Maximum atomic spin moment and maximum gap near the Fermi level for point defects in crystals that contain aluminium

I computed maximum atomic spin moment and maximum gap near the Fermi level for 15 point defects in crystals that contain aluminium with PBEsol, using SIESTA. The results are in the table. The geometries come from an earlier r2SCAN relaxation.

```
crystal,crystal structure,defect,max. spin moment of an atom (μB),max. gap near the Fermi level (eV)
ZnAl2Se4,I-4,"Al vacancy (site 1 of 2), cell of 34 atoms",0.4,0.72
Sc3AlIn2N6,P31m,"Sc vacancy, cell of 35 atoms",0.7,0.88
Mg2AlIN2,I-4m2,"N vacancy, cell of 29 atoms",0.2,1.03
Zn3Al2S6,R3,"As-doped, cell of 33 atoms",0.6,1.41
AlAgS2,I-42d,"Ti-doped, cell of 32 atoms",0.9,1.54
AlBN2,R3m,"N vacancy (next to 1 B), cell of 27 atoms",0.3,1.95
AlAgSiO4,I-4,"Ga-doped, cell of 35 atoms",0.1,2.17
GaAl3N4,Cm,"Cd-doped, cell of 32 atoms",0.2,2.77
NbAlO4,C2/m,16.7% Sn,0.7,3.19
AlN,wurtzite,"Cd-doped, cell of 36 atoms",0.2,3.59
MgZnAl2Ga2O8,Imm2,"Mg-on-Ga antisite, cell of 28 atoms",0.1,3.73
LuScAl2O6,P-3m1,"F-doped, cell of 30 atoms",0.2,3.76
Al2O3,R3m,"Al vacancy (5-fold site), cell of 34 atoms",0.5,3.86
ScAl2GaO6,R3,"Al vacancy (site 1 of 2), cell of 39 atoms",0.5,4.31
Al2SiO5,P-1,"Si vacancy (site 1 of 2), cell of 31 atoms",0.8,4.42
```

The maximum atomic spin moment does not track the maximum gap near the Fermi level here, as far as I can see.